We report the calculated mean nearest-neighbour distance and density of 12 crystals of space group P3m1 that contain carbon. All values come from PBE runs in VASP.

| crystal | mean nearest-neighbour distance (Å) | density (g/cm³) |
|---|---|---|
| WSiC2 | 1.95 | 8.4 |
| HfAlCN | 2.15 | 8.5 |
| Si5Ge3C4 | 2.01 | 3.8 |
| TaNb2WC2 | 2.17 | 11.6 |
| Si5GeC6 | 1.90 | 3.7 |
| Ta2NbVC2N2 | 2.20 | 10.8 |
| TiSiC2 | 1.94 | 3.5 |
| Ta2Nb3CN4 | 2.23 | 10.6 |
| TaPC2 | 1.96 | 6.7 |
| VAlC2 | 1.94 | 3.7 |
| Nb2PC | 2.17 | 5.6 |
| Si5PbC6 | 1.91 | 5.0 |

Crystals with a higher density tend to have a larger mean nearest-neighbour distance as well. Compared with Si5Ge3C4, WSiC2 has a higher density, 8.4 g/cm³ against 3.8 g/cm³, and nevertheless a smaller mean nearest-neighbour distance, 1.95 Å against 2.01 Å. At the extremes of density lie TaNb2WC2, with 11.6 g/cm³, and TiSiC2, with 3.5 g/cm³. A mean density of 9.9 g/cm³ is found for the 4 crystals that contain tantalum, against 5.3 g/cm³ for all others.

Volumes obtained with PBE tend to exceed experimental values by a small margin, which lowers the calculated densities accordingly.